**Crystals that contain indium: formation energy, shear modulus and bulk modulus**

The table lists 11 crystals that contain indium. For each one it gives the formation energy, shear modulus and bulk modulus. All values were calculated with PBE+D4 in CP2K.

```
crystal           formation energy (eV/atom)  shear modulus (GPa)  bulk modulus (GPa)
InN (rock salt)                        0.127               102.11                 168
InBi (Pmmn)                            0.006                18.52                  48
In2PN (Pmc2_1)                        -0.031                35.95                  88
InP (rock salt)                       -0.040                41.51                  83
InAs (Immm)                           -0.071                28.00                  69
In3SbP2 (P3m1)                        -0.109                24.34                  54
AlIn2Sb2P (P3m1)                      -0.116                24.45                  52
AlInSbAs (Pmm2)                       -0.156                27.39                  54
In3AsP2 (I-4m2)                       -0.190                29.09                  61
GaInS2 (P-6m2)                        -0.667                21.46                  37
BaInIO2 (Cmcm)                        -1.944                15.90                  34
```

Compare the bulk modulus and formation energy columns. Mostly, where the bulk modulus is higher, the formation energy is higher too. Take In3AsP2 and InBi. The bulk modulus of In3AsP2 is higher (61 GPa vs. 48 GPa), but its formation energy is lower (-0.190 eV/atom vs. 0.006 eV/atom). This goes against the trend. The formation energy spans from -1.944 eV/atom for BaInIO2 to 0.127 eV/atom for InN.